For 9 crystals of space group P3_121 that contain oxygen we collect here the mean nearest-neighbour distance and density, obtained from calculations with PET-OMat-S in UPET 0.3.1. Unlike the other columns, the mean atomic mass is not calculated but read off from the formula.

```
crystal,mean nearest-neighbour distance (Å),density (g/cm³),mean atomic mass (u)
BaZnO2,2.134,5.55,59
SnO2,1.973,4.63,50
ZrO2,1.969,2.66,41
SrLi2SiO4,1.848,3.45,24
TiO2,1.823,2.18,27
CaLi2SiO4,1.814,2.77,18
CoPO4,1.598,3.00,26
GaPO4,1.596,3.35,27
CO2,1.405,3.28,15
```

Crystals with a larger mean nearest-neighbour distance mostly show a higher mean atomic mass too, even if a few do not follow this pattern. Compare SrLi2SiO4 with GaPO4. Although SrLi2SiO4 has the larger mean nearest-neighbour distance (1.848 Å versus 1.596 Å), its mean atomic mass of 24 u is lower than that of GaPO4, which is 27 u. Of the crystals in the table, BaZnO2 has the largest mean nearest-neighbour distance, at 2.134 Å, and CO2 the smallest, at 1.405 Å.